# Calculated outward shift of the neighbours and defect formation energy of point defects in crystals that contain gallium

Each row of the table is one of 18 point defects in crystals that contain gallium. The columns give the outward shift of the neighbours and defect formation energy from MACE-MPA-0 calculations. MACE 0.3.16 was used for all of them.

| crystal | crystal structure | defect | mean outward shift of neighbours (Å) | defect formation energy (eV) |
|---|---|---|---|---|
| AlGa2InO6 | Cm | Al-on-Ga antisite (6-fold site), cell of 30 atoms | −0.068 | −2.83 |
| GaInAs2 | P3m1 | Ga-on-In antisite, cell of 36 atoms | −0.129 | −0.23 |
| Al6Ga | C2/m | Ga-on-Al antisite (next to 10 Al and 2 Ga), cell of 35 atoms | 0.012 | 0.00 |
| GaSb | zinc blende | Sb-on-Ga antisite, cell of 32 atoms | 0.199 | 0.70 |
| GaBP2 | P3m1 | Ga vacancy (site 2 of 2), cell of 31 atoms | −0.344 | 0.99 |
| Ga3In2N5 | R3m | In-on-Ga antisite (site 3 of 3), cell of 30 atoms | 0.159 | 1.00 |
| Al4GaSb5 | Imm2 | Sb-on-Al antisite (site 1 of 2), cell of 30 atoms | 0.202 | 1.14 |
| AlGa5Sb6 | P3m1 | Ga vacancy (site 1 of 5), cell of 35 atoms | −0.270 | 1.46 |
| Al2Ga2Sb3P | R3m | P vacancy, cell of 31 atoms | −0.435 | 1.87 |
| Hf2GaSb3 | P-4m2 | Sb vacancy (8-fold site), cell of 23 atoms | −0.145 | 1.91 |
| AlGa2SbP2 | P3m1 | Sb-on-Al antisite, cell of 24 atoms | 0.203 | 2.07 |
| Al2Ga2As3P | P3m1 | As-on-Al antisite (next to 1 As and 3 P), cell of 32 atoms | 0.092 | 2.08 |
| Ga3As2P | P3m1 | P-on-Ga antisite (site 2 of 6), cell of 36 atoms | −0.031 | 2.17 |
| MnGa4 | Im-3m | Mn-on-Ga antisite, cell of 30 atoms | 0.062 | 2.18 |
| GaN | rock salt | N vacancy, cell of 31 atoms | 0.012 | 2.45 |
| Al2GaIn2P5 | Cm | In vacancy (site 2 of 2), cell of 29 atoms | −0.212 | 2.70 |
| Al2Ga2GeO8 | Cm | O vacancy (site 4 of 8), cell of 25 atoms | −0.076 | 5.50 |
| InGaZnO4 | R3m | Ga vacancy, cell of 27 atoms | 0.205 | 8.09 |

- The defect formation energy and the outward shift of the neighbours show no clear relation in this table.
- Among the crystals that contain oxygen, 3 in all, the mean defect formation energy is 3.59 eV. Among the remaining ones it is 1.50 eV.
- Of all crystals in the table, the Ga vacancy in InGaZnO4 has the highest defect formation energy, at 8.09 eV. The lowest defect formation energy belongs to the Al-on-Ga antisite in AlGa2InO6, at −2.83 eV.

The defects are neutral. Their energies are for atoms exchanged with the pure elements.